## Sheets that contain chromium and their work function, net spin moment per atom and density of states near the Fermi level

In this section I turn to 6 sheets that contain chromium. Their work function, net spin moment per atom and density of states near the Fermi level, as listed below, come from calculations with rVV10 that I carried out in VASP.

```
crystal,form,work function (eV),net moment per atom (μB),DOS within 0.2 eV of the Fermi level (states/eV per atom)
CrGa2S4,single layer,3.89,0.3,0.4
VCrP2Se8,2 layers,5.15,0.4,0.4
CrCuBr4,2 layers,5.22,0.5,0.5
VCr2Te4Se2,2 layers,5.18,0.6,0.5
CrSe2,"turned 180°, Se over Se",5.72,0.7,0.8
CrTe2,2 layers,5.26,0.8,0.6
```

On the whole, crystals with a higher density of states near the Fermi level also have a larger net spin moment per atom, although the rule is not without exceptions. Consider CrSe2 and CrTe2. The density of states near the Fermi level is 0.8 states/eV per atom for CrSe2 and 0.6 states/eV per atom for CrTe2, so CrSe2 has the higher density of states near the Fermi level. Its net spin moment per atom, however, is smaller: 0.7 μB, as against 0.8 μB.